Results for films that contain arsenic: mean nearest-neighbour distance and ionisation energy

The following table contains the calculated mean nearest-neighbour distance and ionisation energy for 18 films that contain arsenic. All values were obtained with PBE in Quantum ESPRESSO 7.5.

```
crystal	crystal structure	film	mean nearest-neighbour distance (Å)	ionisation energy (eV)
HgGeAsN(11-20)	P3m1	7.7 Å	2.063	5.18
BeGeAsP(11-20)	R3m	3.8 Å	2.196	5.56
Al5As2P3(100)	Imm2	4.0 Å	2.331	5.86
Ga2AsP(110)	Pmc2_1	6.9 Å	2.362	5.14
Ga5AsP4(010)	Cm	7.9 Å	2.370	5.29
Al3Ga2As3P2(100)	Imm2	6.0 Å	2.400	5.35
Ga4InAs2P3(11-20)	R3m	8.0 Å	2.412	5.17
Al2Ga3As3P2(11-20)	R3m	6.0 Å	2.415	5.27
Al5As4P(11-20)	R3m	6.0 Å	2.432	5.39
AlAs(110)	zinc blende	6.1 Å	2.467	5.35
Al3Ga2As5(11-20)	R3m	6.1 Å	2.471	5.21
AlIn2AsP2(11-20)	P3m1	10.4 Å	2.477	5.27
GaInAsP(010)	Pmc2_1	7.2 Å	2.498	4.86
GaIn2As2P(11-20)	P3m1	6.3 Å	2.516	5.08
GaInSbAs(11-20)	R3m	4.4 Å	2.562	5.03
In6BiSb2AsP2(100)	–	9 Å, Bi at the surface	2.669	4.22
Y4CdAs4S(11-20)	R3m	9.0 Å	2.682	4.46
LaAs(001)	rock salt	6.2 Å	2.985	3.64
```

The ionisation energy tended to be lower where the mean nearest-neighbour distance was larger, with some exceptions. The trend was broken by Al5As4P(11-20) and HgGeAsN(11-20): although the mean nearest-neighbour distance was larger for Al5As4P(11-20) (2.432 Å) than for HgGeAsN(11-20) (2.063 Å), the ionisation energy of Al5As4P(11-20) was higher, at 5.39 eV against 5.18 eV. Grouping the crystals showed that the 7 that contain aluminium had an average ionisation energy of 5.39 eV, while the remaining ones had an average of 4.88 eV.